For this sheet I ran PBE calculations in CP2K 2026.2 on 8 crystals of space group R-3m that contain boron. The table gives the resulting mean nearest-neighbour distance and density.

```
crystal    mean nearest-neighbour distance (Å)  density (g/cm³)
Hf5B4C                                    2.38             11.4
Ta2Nb2WB5                                 2.28             10.9
Sc2InBN4                                  2.16              5.4
InBN2                                     2.01              6.9
Ta2NbB6                                   2.00             10.4
TaMo2B6                                   1.96              9.0
Ge2B13                                    1.80              3.4
B13C2                                     1.64              2.4
```

Crystals with a larger mean nearest-neighbour distance mostly have a higher density as well. The tendency does not hold for Sc2InBN4 and Ta2NbB6: although the mean nearest-neighbour distance of Sc2InBN4 (2.16 Å) is larger than that of Ta2NbB6 (2.00 Å), the density of Sc2InBN4 (5.4 g/cm³) is lower than that of Ta2NbB6 (10.4 g/cm³). In this table Hf5B4C has the largest mean nearest-neighbour distance, 2.38 Å, and B13C2 the smallest, 1.64 Å.

Because PBE usually gives slightly larger volumes than measured, the densities it gives are usually slightly too low.